The table below holds the density, mean nearest-neighbour distance and lattice parameter c of 8 crystals with the hcp structure, obtained from rev-vdW-DF2 calculations performed in VASP 6.6.1.

```json
[
  {"crystal": "Pb", "density (g/cm³)": 11.16, "mean nearest-neighbour distance (Å)": 3.4749, "c (Å)": 5.896},
  {"crystal": "Sb", "density (g/cm³)": 7.45, "mean nearest-neighbour distance (Å)": 3.3066, "c (Å)": 5.284},
  {"crystal": "Pd", "density (g/cm³)": 11.78, "mean nearest-neighbour distance (Å)": 2.7435, "c (Å)": 4.601},
  {"crystal": "Be", "density (g/cm³)": 1.89, "mean nearest-neighbour distance (Å)": 2.2090, "c (Å)": 3.556},
  {"crystal": "Ag", "density (g/cm³)": 10.38, "mean nearest-neighbour distance (Å)": 2.8971, "c (Å)": 4.746},
  {"crystal": "Si", "density (g/cm³)": 3.20, "mean nearest-neighbour distance (Å)": 2.7031, "c (Å)": 4.612},
  {"crystal": "Sn", "density (g/cm³)": 7.22, "mean nearest-neighbour distance (Å)": 3.3436, "c (Å)": 5.642},
  {"crystal": "Mg", "density (g/cm³)": 1.78, "mean nearest-neighbour distance (Å)": 3.1685, "c (Å)": 5.163}
]
```

A larger lattice parameter c mostly goes with a larger mean nearest-neighbour distance. Compared with Pd, Si has a larger lattice parameter c, 4.612 Å against 4.601 Å, and nevertheless a smaller mean nearest-neighbour distance, 2.7031 Å against 2.7435 Å.